The density of states near the Fermi level and work function of 14 films with (110) faces were obtained from PBEsol calculations performed with Quantum ESPRESSO and are collected in the table.

```
crystal,crystal structure,film,DOS within 0.2 eV of the Fermi level (states/eV per atom),work function (eV)
BaHg(110),CsCl type,8.7 Å,0.88,2.6
HfTa2C3(110),–,"9 Å, Hf at the surface",0.38,3.4
In(110),–,"10 Å, In at the surface",0.47,3.8
TiTaNbC3(110),I4mm,8.8 Å,0.25,3.8
YBi(110),rock salt,11.0 Å,0.33,3.9
BaGe5(110),Imma,8.4 Å,0.35,4.0
NbV2Pt2Si(110),–,"8 Å, Nb at the surface",1.09,4.3
WSi2(110),–,"9 Å, W at the surface",0.48,4.4
PtRu2(110),C2/m,7.8 Å,1.46,4.7
Al5CoNi4(110),P4/mmm,8.0 Å,0.55,4.8
Al2SbAs(110),–,"8 Å, As at the surface",0.26,4.9
Ni2IrRuSi4(110),–,"8 Å, Ir at the surface",0.49,5.0
IrO2(110),Pa-3,3.4 Å,0.32,5.1
Al5Ni7Pt2(110),–,"14 Å, Pt at the surface",0.56,5.3
```

Among the crystals listed, the density of states near the Fermi level is highest for PtRu2(110), at 1.46 states/eV per atom, and lowest for TiTaNbC3(110), at 0.25 states/eV per atom. No systematic dependence of the work function on the density of states near the Fermi level can be discerned from these data. The mean density of states near the Fermi level is 1.04 states/eV per atom for the 3 crystals that contain platinum and 0.43 states/eV per atom for those that do not.